The table below lists the surface energy and mean nearest-neighbour distance of 7 films with (110) faces, which we calculate with PET-OMat-S in UPET.

| crystal | crystal structure | film | surface energy (J/m²) | mean nearest-neighbour distance (Å) |
|---|---|---|---|---|
| TaCoSb(110) | half-Heusler | 8.4 Å | 0.93 | 2.49 |
| Al2NiCu(110) | P4/mmm | 10.2 Å | 1.26 | 2.49 |
| Co(110) | fcc | 8.7 Å | 2.50 | 2.40 |
| Al2RhIr(110) | P4/mmm | 4.2 Å | 1.94 | 2.57 |
| Na2Se(110) | antifluorite | 9.7 Å | 0.31 | 2.89 |
| AlFeCoNi(110) | P4mm | 8.1 Å | 1.82 | 2.41 |
| FeCo2Si(110) | Heusler | 4.0 Å | 1.95 | 2.38 |

The surface energy is highest for Co(110), at 2.50 J/m², and lowest for Na2Se(110), at 0.31 J/m². Where the mean nearest-neighbour distance is larger, the surface energy is mostly lower.

An exception is Al2RhIr(110): its mean nearest-neighbour distance of 2.57 Å is larger than that of TaCoSb(110) (2.49 Å), while its surface energy of 1.94 J/m² is higher than that of TaCoSb(110) (0.93 J/m²). For the crystals that contain cobalt, 4 in number, the mean surface energy is 1.80 J/m², while the remaining crystals average 1.17 J/m².